All distance to the site's neighbours and density of states near the Fermi level values for the 7 point defects in crystals that contain sulfur below were calculated in the unnamed plane-wave code at the rVV10 level.

\begin{tabular}{lrrrr}
\hline
crystal & crystal structure & defect & mean distance to neighbours (Å) & DOS within 0.4 eV of the Fermi level (states/eV per atom) \\
\hline
NbWSeS3 & Cm & P-doped, cell of 24 atoms & 2.47 & 0.520 \\
NbSn2S6 & P-3m1 & Cl-doped, cell of 36 atoms & 2.77 & 0.363 \\
TiNb2PtS8 & P3m1 & W-doped, cell of 48 atoms & 2.48 & 0.399 \\
Hf2TaSnS8 & P3m1 & La-doped, cell of 48 atoms & 2.78 & 0.296 \\
Nb2Sn2SeS7 & P3m1 & Ga-doped, cell of 36 atoms & 2.60 & 0.305 \\
TaWMo2S8 & Pmm2 & Cl-doped, cell of 24 atoms & 2.53 & 0.347 \\
Cd2SeS & P4/nmm & As-doped, cell of 32 atoms & 2.84 & 0.318 \\
\hline
\end{tabular}

There is a general tendency for the distance to the site's neighbours to be smaller in crystals whose density of states near the Fermi level is higher. Cl-doped NbSn2S6 and Ga-doped Nb2Sn2SeS7 go against this: Cl-doped NbSn2S6 has the higher density of states near the Fermi level of the two (0.363 states/eV per atom against 0.305 states/eV per atom), yet its distance to the site's neighbours is larger (2.77 Å against 2.60 Å). Of all the crystals in the table, P-doped NbWSeS3 shows the highest density of states near the Fermi level (0.520 states/eV per atom) and La-doped Hf2TaSnS8 the lowest (0.296 states/eV per atom).